# Table of change in volume per atom and distance to the site's neighbours for gallium-doped crystals

The table below lists the change in volume per atom and distance to the site's neighbours of 6 gallium-doped crystals, calculated with HSEsol in the unnamed code.

| crystal | crystal structure | defect | change in volume (%) | mean distance to neighbours (Å) |
|---|---|---|---|---|
| BN | wurtzite | Ga-doped, cell of 72 atoms | 2.29 | 1.78 |
| ZnSnF6 | R-3 | Ga-doped, cell of 32 atoms | -3.65 | 1.89 |
| MgGeN2 | Pna2_1 | Ga-doped, cell of 32 atoms | 0.77 | 1.92 |
| YB4 | P4/mbm | Ga-doped, cell of 40 atoms | 4.17 | 1.95 |
| Ag2HgSiS4 | I-42m | Ga-doped, cell of 32 atoms | -0.49 | 2.46 |
| Hf5Si3 | P6_3/mcm | Ga-doped, cell of 32 atoms | 0.45 | 2.89 |

The largest distance to the site's neighbours in the table is found for Ga-doped Hf5Si3 (2.89 Å), and the smallest distance to the site's neighbours for Ga-doped BN (1.78 Å). No consistent tendency linking change in volume per atom to distance to the site's neighbours can be made out from these data.